Listed below are 13 crystals that contain molybdenum together with their basal-plane Drude plasma energy, volume per atom and basal-plane product of resistivity and mean free path. These quantities were computed with PBEsol, and the calculations were run in the unnamed plane-wave code.

```
crystal   structure  basal-plane Drude plasma energy (eV)  volume per atom (Å³)  basal-plane product of resistivity and mean free path (×10⁻¹⁶ Ω m²)
VMoC2           R3m                                 4.610                 11.81                                                                  8.8
Ta3MoN2        P3m1                                 5.363                 12.93                                                                  9.4
Nb2MoCN2     I4/mmm                                 8.751                 10.46                                                                  4.9
NbMo2CN2       P3m1                                 4.316                 10.27                                                                 12.2
ZrMoSi2        R-3m                                 4.364                 16.95                                                                 11.1
TaWMo          P3m1                                 7.147                 16.10                                                                  8.7
W2Mo          P-3m1                                 7.926                 15.58                                                                  7.4
Nb2MoN3       P-6m2                                 4.349                 10.40                                                                 11.0
TiMoSi       I4_1md                                 3.002                 15.79                                                                 17.4
TiCu2Mo       P-6m2                                 5.576                 13.66                                                                  6.8
AlMo3        P4/mmm                                 4.291                 15.15                                                                 11.3
MoSiC2          R3m                                 3.465                 11.47                                                                 14.9
RuMoN        P4/nmm                                 6.623                 11.24                                                                  5.5
```

The volume per atom ranges from 10.27 Å³ for NbMo2CN2 to 16.95 Å³ for ZrMoSi2. Within this table, the basal-plane product of resistivity and mean free path and the volume per atom show no clear relation to each other. Although the basal-plane product of resistivity and mean free path of ZrMoSi2 (11.1 ×10⁻¹⁶ Ω m²) is close to that of Nb2MoN3 (11.0 ×10⁻¹⁶ Ω m²), the two crystals differ markedly in volume per atom: 16.95 Å³ against 10.40 Å³. On average, the volume per atom is 10.38 Å³ for the 3 crystals that contain niobium and 14.07 Å³ for the others.